For 16 crystals of four elements, the table shows the volume per atom, density and minimum direct gap. These were obtained from r2SCAN calculations in VASP. The column with the mean atomic mass is not a computed result. It is derived from the formula. These results say nothing about whether each crystal can be made. Some have so far only been described on paper.

```
crystal      structure  volume per atom (Å³)  mean atomic mass (u)  density (g/cm³)  minimum direct gap (eV)
Al2GaInP4         P3m1                 21.66                  45.3            3.472                      1.5
Li2Ga2TeS3          C2                 22.15                  47.1            3.533                      3.0
Al5SbAs3P          R3m                 23.61                  51.2            3.604                      1.2
LiScTeS           Pmm2                 22.65                  52.9            3.878                      0.4
K2CuSbBr6        Fm-3m                 31.63                  74.3            3.900                      1.6
RbYTiO4           I4mm                 15.89                  40.9            4.274                      3.0
In4CdP4S           R3m                 25.71                  72.8            4.699                      0.9
LiGa2CuSe4         I-4                 22.44                  65.7            4.863                      1.4
GaIn2SbP2         Imm2                 26.58                  80.5            5.030                      0.7
Zn2BeTeSe2        P3m1                 22.69                  70.9            5.188                      1.9
NaYCo4O8         F-43m                 10.45                  34.0            5.398                      1.7
Y3Sc2InN6         P3m1                 13.25                  46.3            5.802                      1.4
Ba2ScNbO6        Fm-3m                 14.01                  50.9            6.027                      3.2
HfZnCu2Se4       I-42m                 22.91                  85.9            6.222                      1.2
Hf2WGeO8            P2                 13.77                  61.8            7.449                      1.2
SnPb3Te2Se2       C2/m                 31.46                 144.2            7.611                      0.6
```

The volume per atom is largest for K2CuSbBr6, with 31.63 Å³. It is smallest for NaYCo4O8, with 10.45 Å³. As a tendency, the mean atomic mass is higher in crystals whose volume per atom is larger. This does not hold for every pair. Li2Ga2TeS3 and Hf2WGeO8 go against this tendency. The volume per atom of Li2Ga2TeS3 is larger, 22.15 Å³ against 13.77 Å³. Yet its mean atomic mass is lower, 47.1 u against 61.8 u. K2CuSbBr6 and SnPb3Te2Se2 are close in volume per atom (31.63 Å³, 31.46 Å³). They differ clearly in mean atomic mass (74.3 u, 144.2 u). Among the crystals, 4 contain oxygen. Their mean volume per atom is 13.53 Å³, against 23.89 Å³ for the rest.